## Crystals of space group P3m1: Debye temperature and mean nearest-neighbour distance

For this exercise I calculated the Debye temperature and mean nearest-neighbour distance of 13 crystals of space group P3m1 with PBEsol, running Quantum ESPRESSO 7.5, and collected the results in the table below. The mean atomic mass column is taken from the formula, not from the calculations.

```
crystal    elastic Debye temperature (K)  mean atomic mass (u)  mean nearest-neighbour distance (Å)
MgCdHgTe3                            154                 120.0                                2.803
MgHgTe2                              149                 120.0                                2.801
CaMg2AsP                             436                  38.9                                2.680
Zn2CdTe3                             197                 104.3                                2.657
MgZnCd2S4                            261                  55.3                                2.420
Ga2InAsP2                            342                  65.2                                2.412
CsRbTiF6                             208                  42.2                                2.138
TaWC                                 465                 125.6                                2.134
B3BiAs2                              488                  65.2                                2.097
AlB2AsP2                             511                  30.9                                2.068
GaB2P3                               657                  30.7                                2.017
GaInN2                               460                  53.1                                1.994
Ga2InN3                              498                  49.4                                1.969
```

A larger mean nearest-neighbour distance tends to come with a lower Debye temperature here, although the pattern is not strict. Among the exceptions I count CaMg2AsP and CsRbTiF6. Here the crystal with the larger mean nearest-neighbour distance, CaMg2AsP (2.680 Å against 2.138 Å), has the higher Debye temperature (436 K against 208 K). B3BiAs2 and GaInN2 likewise go against the trend. I get 2.097 Å and 1.994 Å for the mean nearest-neighbour distance of B3BiAs2 and GaInN2, so B3BiAs2 has the larger mean nearest-neighbour distance. Its Debye temperature, however, is higher: 488 K for B3BiAs2 and 460 K for GaInN2. The mean nearest-neighbour distance of CsRbTiF6 (2.138 Å) is close to that of TaWC (2.134 Å). Their Debye temperatures, 208 K and 465 K, differ clearly.